A table of calculated density of states near the Fermi level and substitution energy for aluminium-doped crystals

Using Quantum ESPRESSO and PBE, we determined the density of states near the Fermi level and substitution energy of 9 aluminium-doped crystals. The table summarizes these results.

```
crystal   crystal structure                      defect  DOS within 0.4 eV of the Fermi level (states/eV per atom)  substitution energy (eV)
GaIn3Br3              Pm-3m  Al-doped, cell of 28 atoms                                                       0.31                       0.4
V3Co                  Pm-3n  Al-doped, cell of 32 atoms                                                       1.06                       0.4
SiGe2Sn                P3m1  Al-doped, cell of 36 atoms                                                       0.12                      -0.3
TiTaSi4                Amm2  Al-doped, cell of 30 atoms                                                       0.39                      -0.3
CuAsS                  Pnma  Al-doped, cell of 24 atoms                                                       0.17                      -0.5
CdPd5Se              P4/mmm  Al-doped, cell of 28 atoms                                                       0.36                      -1.2
NiRu                   R-3m  Al-doped, cell of 32 atoms                                                       1.43                      -1.4
MgPtO2                 R-3m  Al-doped, cell of 28 atoms                                                       0.66                      -3.9
CaCu2O3                Pmmn  Al-doped, cell of 24 atoms                                                       0.30                      -4.6
```

The density of states near the Fermi level and the substitution energy did not follow each other in any evident way.

All defects were neutral. Defect energies were calculated with the pure elements as the source and sink of exchanged atoms.